## Computed electron mean free path at 300 K, bulk modulus, formation energy and longitudinal speed of sound for a set of crystals of four elements

We calculated the electron mean free path at 300 K, bulk modulus, formation energy and longitudinal speed of sound of 6 crystals of four elements with PBEsol, using the unnamed code, and collect the results in the table below.

| crystal | electron mean free path at 300 K (nm) | bulk modulus (GPa) | formation energy (eV/atom) | longitudinal speed of sound (km/s) |
|---|---|---|---|---|
| WMoSiGe (P3m1) | 12.4 | 214.5 | -0.1230 | 5.9 |
| Ta2Nb2CN (P3m1) | 6.7 | 260.8 | -0.7883 | 6.0 |
| Ta2WMoP4 (Pmm2) | 7.9 | 230.3 | -0.8219 | 6.2 |
| HfTaVN3 (P-6) | 5.5 | 279.2 | -1.2667 | 6.5 |
| Ti2TaSi4Ge2 (C222) | 13.9 | 159.5 | -0.5683 | 7.0 |
| VW2MoC4 (Pmm2) | 6.8 | 367.5 | -0.2154 | 7.6 |

- For the majority of entries, a crystal whose bulk modulus is higher than that of another has a shorter electron mean free path at 300 K.
- For VW2MoC4 and Ta2Nb2CN the trend is reversed: VW2MoC4 has the higher bulk modulus of the two (367.5 GPa against 260.8 GPa), while its electron mean free path at 300 K is longer (6.8 nm against 6.7 nm).
- Of all entries, the bulk modulus is highest for VW2MoC4, at 367.5 GPa, and lowest for Ti2TaSi4Ge2, at 159.5 GPa.